Calculations with HSE06 in the unnamed plane-wave code supplied the volume per atom, density and minimum direct gap shown below for 15 crystals of space group Pnma. The column of mean atomic mass is fixed by the formula of each crystal and is not a computed result.

```json
[
  {"crystal": "CsBaBr3", "volume per atom (Å³)": 42.6, "density (g/cm³)": 3.97, "mean atomic mass (u)": 102.0, "minimum direct gap (eV)": 5.52},
  {"crystal": "CsPbBr3", "volume per atom (Å³)": 39.6, "density (g/cm³)": 4.86, "mean atomic mass (u)": 116.0, "minimum direct gap (eV)": 3.88},
  {"crystal": "BaSi2", "volume per atom (Å³)": 29.2, "density (g/cm³)": 3.67, "mean atomic mass (u)": 64.5, "minimum direct gap (eV)": 1.38},
  {"crystal": "LaLuSe3", "volume per atom (Å³)": 27.6, "density (g/cm³)": 6.63, "mean atomic mass (u)": 110.2, "minimum direct gap (eV)": 2.90},
  {"crystal": "AgSbS", "volume per atom (Å³)": 27.5, "density (g/cm³)": 5.27, "mean atomic mass (u)": 87.2, "minimum direct gap (eV)": 0.93},
  {"crystal": "Sr3SiO", "volume per atom (Å³)": 25.6, "density (g/cm³)": 3.98, "mean atomic mass (u)": 61.4, "minimum direct gap (eV)": 0.78},
  {"crystal": "SnS", "volume per atom (Å³)": 25.3, "density (g/cm³)": 4.94, "mean atomic mass (u)": 75.4, "minimum direct gap (eV)": 1.69},
  {"crystal": "LaLuS3", "volume per atom (Å³)": 24.4, "density (g/cm³)": 5.57, "mean atomic mass (u)": 82.0, "minimum direct gap (eV)": 3.47},
  {"crystal": "Sc2Se3", "volume per atom (Å³)": 21.1, "density (g/cm³)": 5.15, "mean atomic mass (u)": 65.4, "minimum direct gap (eV)": 0.92},
  {"crystal": "AlSiP3", "volume per atom (Å³)": 17.6, "density (g/cm³)": 2.79, "mean atomic mass (u)": 29.6, "minimum direct gap (eV)": 1.91},
  {"crystal": "LaLuO3", "volume per atom (Å³)": 14.7, "density (g/cm³)": 8.19, "mean atomic mass (u)": 72.4, "minimum direct gap (eV)": 6.36},
  {"crystal": "SrZnO2", "volume per atom (Å³)": 13.8, "density (g/cm³)": 5.56, "mean atomic mass (u)": 46.2, "minimum direct gap (eV)": 3.85},
  {"crystal": "HfO2", "volume per atom (Å³)": 9.9, "density (g/cm³)": 11.78, "mean atomic mass (u)": 70.2, "minimum direct gap (eV)": 5.01},
  {"crystal": "ZnGeO3", "volume per atom (Å³)": 9.2, "density (g/cm³)": 6.68, "mean atomic mass (u)": 37.2, "minimum direct gap (eV)": 4.00},
  {"crystal": "Li2O", "volume per atom (Å³)": 7.5, "density (g/cm³)": 2.19, "mean atomic mass (u)": 10.0, "minimum direct gap (eV)": 7.51}
]
```

Of the crystals listed, CsBaBr3 has the largest volume per atom, at 42.6 Å³, and Li2O the smallest, at 7.5 Å³. There is a general tendency for the volume per atom to be larger in crystals with a higher mean atomic mass. One exception is LaLuS3: its mean atomic mass of 82.0 u is higher than the 64.5 u of BaSi2, but its volume per atom, 24.4 Å³, is smaller than that of BaSi2, 29.2 Å³. Another exception concerns LaLuO3 and Sr3SiO. Of the two, LaLuO3 has the higher mean atomic mass, 72.4 u as opposed to 61.4 u, whereas its volume per atom is smaller: 14.7 Å³ for LaLuO3 and 25.6 Å³ for Sr3SiO. The volume per atom increases steadily along the series LaLuO3 14.7 Å³, LaLuS3 24.4 Å³, LaLuSe3 27.6 Å³, in which one element is replaced by the next below it in its group. A mean volume per atom of 13.4 Å³ is found for the 6 crystals that contain oxygen, and one of 28.3 Å³ for the remainder.